We collect here the band gap and effective electron mass of 10 crystals that contain magnesium. TPSS calculations in VASP 6.6.1 provide every value. All calculations start from structures that PBEsol had already relaxed.

| crystal | structure | band gap (eV) | electron mass (mₑ) |
|---|---|---|---|
| MgMoO4 | I4_1/amd | 3.8 | 1.6 |
| Na4MgCdCl8 | P2/m | 4.4 | 0.5 |
| Mg2GeH2O5 | Imm2 | 4.0 | 0.5 |
| MgSiO3 | C2/m | 4.7 | 0.4 |
| Mg3Sn2O5 | I4/mmm | 1.1 | 0.3 |
| Mg4Te3Se | R3m | 2.2 | 0.2 |
| MgZn2In2O6 | R3m | 1.0 | 0.2 |
| Mg5ZnHg2Te4S4 | P1 | 0.7 | 0.2 |
| Mg3Cd2Te2Se3 | R3m | 0.8 | 0.2 |
| KNaMg2As2 | P4mm | 1.2 | 0.1 |

Of all entries, MgSiO3 shows the largest band gap (4.7 eV), while Mg5ZnHg2Te4S4 shows the smallest (0.7 eV). As a rule, the crystals with the larger effective electron mass also show the larger band gap. Compare MgMoO4 with MgSiO3: the effective electron mass of MgMoO4, 1.6 mₑ, exceeds that of MgSiO3, 0.4 mₑ, yet the band gap of MgMoO4, 3.8 eV, is smaller than the 4.7 eV of MgSiO3. The 3 crystals that contain tellurium have a mean band gap of 1.2 eV, the others one of 2.9 eV.

Calculations like these do not establish that every crystal here can be made. Several exist only on paper.